### Computed effective hole mass and minimum direct gap for crystals that contain gallium

We used Quantum ESPRESSO 7.5 with PBEsol to calculate the effective hole mass and minimum direct gap of 11 crystals that contain gallium. The table shows the values.

| crystal | hole mass (mₑ) | minimum direct gap (eV) |
|---|---|---|
| YGa2N3 (Cm) | 2.4 | 1.29 |
| LiGaSiO4 (C2/m) | 1.7 | 3.56 |
| YSc3Ga3In2N9 (P31m) | 0.9 | 2.00 |
| Sc5GaIn2N8 (Cm) | 0.8 | 1.05 |
| ScGa2InSe6 (R3) | 0.7 | 0.62 |
| ScAl3Ga2N6 (C2/m) | 0.6 | 2.96 |
| Sc4Ga3N7 (Cm) | 0.5 | 1.49 |
| Al4Ga2As5P (Cm) | 0.2 | 1.03 |
| AlGa3P3N (Pmm2) | 0.2 | 0.59 |
| Ga3As2P (P6_3mc) | 0.1 | 0.73 |
| Ga3In3AsP5 (P3m1) | 0.1 | 0.57 |

In general, a larger minimum direct gap goes with a larger effective hole mass, with some exceptions. ScAl3Ga2N6 and YGa2N3 go against this tendency. The minimum direct gap of ScAl3Ga2N6 is larger (2.96 eV against 1.29 eV), yet its effective hole mass is smaller (0.6 mₑ against 2.4 mₑ).